**Elemental crystals: effective electron mass and band gap**

This entry collects 6 elemental crystals. For each one I list the effective electron mass and band gap, calculated in VASP 6.6.1 at the rev-vdW-DF2 level.

```
crystal      electron mass (mₑ)  band gap (eV)
Se (P3_121)               0.102            0.5
O (R-3m)                  3.047            1.1
S (P3_121)                1.337            1.8
S (P3_221)                0.583            1.8
N (Pa-3)                  1.788            7.1
H (Cmmm)                  0.840            8.2
```

The effective electron mass of O, 3.047 mₑ, is the largest effective electron mass here, while that of Se, 0.102 mₑ, is the smallest effective electron mass. There is no clear trend linking the band gap to the effective electron mass across these rows.